These 10 crystals that contain selenium are listed with their band gap and mean nearest-neighbour distance, which we calculated with r2SCAN+D3(BJ)+SOC in the unnamed code. Unlike the other columns, the mean atomic mass is fixed by the formula rather than calculated.

```
crystal             band gap (eV)  mean nearest-neighbour distance (Å)  mean atomic mass (u)
AlInCu2SeS3 (P1)             1.09                               2.3111                 55.51
AlTlCu2SeS3 (P1)             0.36                               2.3216                 66.70
ScSiSe3 (P-31m)              1.38                               2.3658                 61.99
Ga4TeSeS2 (P3m1)             0.55                               2.4283                 68.70
Nb5W3Se8S8 (P1)              0.00                               2.4618                 79.35
PdSe2 (CdI2 type)            0.00                               2.5210                 88.12
MgZn3Te2Se2 (P3m1)           0.75                               2.5286                 79.20
MgZnTeSe (Cc)                2.28                               2.5322                 74.06
Hf2SeS3 (Cm)                 1.08                               2.5569                 88.69
In4TeSeS2 (P3m1)             0.32                               2.6359                 91.25
```

As the mean atomic mass goes up, the mean nearest-neighbour distance mostly goes up with it. The trend fails for Nb5W3Se8S8 and MgZnTeSe. Nb5W3Se8S8 leads in mean atomic mass, 79.35 u to 74.06 u, and yet its mean nearest-neighbour distance of 2.4618 Å is smaller than the 2.5322 Å of MgZnTeSe. The largest mean nearest-neighbour distance belongs to In4TeSeS2, at 2.6359 Å, and the smallest mean nearest-neighbour distance to AlInCu2SeS3, at 2.3111 Å.